# Calculated minimum direct gaps of crystals that contain germanium

This entry collects minimum direct gaps for 7 crystals that contain germanium. The values come from PBEsol calculations carried out in SIESTA. The mean atomic mass given for each crystal follows from its formula alone.

| crystal | minimum direct gap (eV) | mean atomic mass (u) |
|---|---|---|
| Si5GeN8 (I-4) | 3.74 | 23.2 |
| GeSiO3 (cubic perovskite) | 2.41 | 29.7 |
| Si2GeSnO8 (Immm) | 1.97 | 31.3 |
| Si3Ge2SnN8 (Pm) | 2.69 | 32.9 |
| TaAlGe2O6 (Fm-3m) | 1.98 | 44.9 |
| HfGe2N4 (R3m) | 1.02 | 54.3 |
| Ba6GeO8 (Fm-3m) | 1.13 | 68.3 |

The mean atomic mass and the minimum direct gap tend to move in opposite directions across the table. Si3Ge2SnN8 and GeSiO3 run against this trend. The minimum direct gap of Si3Ge2SnN8 is larger (2.69 eV versus 2.41 eV), while its mean atomic mass is higher (32.9 u versus 29.7 u). The minimum direct gap ranges from 1.02 eV for HfGe2N4 to 3.74 eV for Si5GeN8.